Computed values for crystals of three elements: Debye temperature, minimum optical phonon frequency and Young's modulus

The table below lists the Debye temperature, minimum optical phonon frequency and Young's modulus of 20 crystals of three elements, all calculated with PBEsol in the unnamed code.

```
crystal,structure,elastic Debye temperature (K),min. optical phonon at Γ (cm⁻¹),Young's modulus (GPa)
Mg6Se5S,C2/m,411.2,104.16,111.57
Sc3ZnO,Pm-3m,558.1,142.93,197.34
VCo2Si2,I4/mmm,528.1,133.12,216.30
TaGaN2,P3m1,391.7,98.06,184.95
Ba2HfSe4,I4/mmm,219.7,-34.19,66.27
HfCuN2,I4_1/amd,432.4,85.82,220.96
Ta2Al5Ru,P4/mmm,418.6,84.02,203.47
NbMoN,P3m1,475.1,130.76,258.97
TiTaW2,Cmm2,294.0,77.51,203.67
InAu2Sn,P-6m2,165.4,57.75,62.24
Mo6As5P,P-62m,488.4,132.80,298.76
ZrHfO4,P2_1/m,440.8,20.36,192.99
Hg4Se3S,P3m1,147.9,19.52,39.08
SrZrO2,R3m,342.0,90.42,90.63
Al5Co4Pt,P4/mmm,542.1,63.00,278.97
LaLuO3,P-6m2,313.8,82.29,105.28
Zn3TeS2,P3m1,292.7,44.19,77.31
TaVN2,P-6,632.6,132.71,456.86
Cu2RhIr,P3m1,393.1,81.58,273.44
ZrTa4C5,C2/m,613.1,99.12,547.07
```

Of all the crystals in the table, Sc3ZnO has the highest minimum optical phonon frequency, 142.93 cm⁻¹, and Ba2HfSe4 the lowest, −34.19 cm⁻¹. Crystals with a higher minimum optical phonon frequency tend to have a higher Debye temperature as well, though the rule is not without exceptions. Exceptions exist, and Mg6Se5S and Al5Co4Pt provide one. Although Mg6Se5S has the higher minimum optical phonon frequency of the two, 104.16 cm⁻¹ against 63.00 cm⁻¹, its Debye temperature of 411.2 K is lower than that of Al5Co4Pt, 542.1 K. The comparison of SrZrO2 with ZrHfO4 likewise runs against the trend. The minimum optical phonon frequency of SrZrO2 is higher (90.42 cm⁻¹ versus 20.36 cm⁻¹), but its Debye temperature of 342.0 K is lower than the 440.8 K of ZrHfO4. A similar minimum optical phonon frequency does not mean a similar Debye temperature, as TaGaN2 and ZrTa4C5 show. Their minimum optical phonon frequency is 98.06 cm⁻¹ and 99.12 cm⁻¹, their Debye temperature 391.7 K and 613.1 K. A minus sign in front of a phonon frequency in this table marks it as imaginary, and an imaginary frequency shows that this form of the structure is not stable.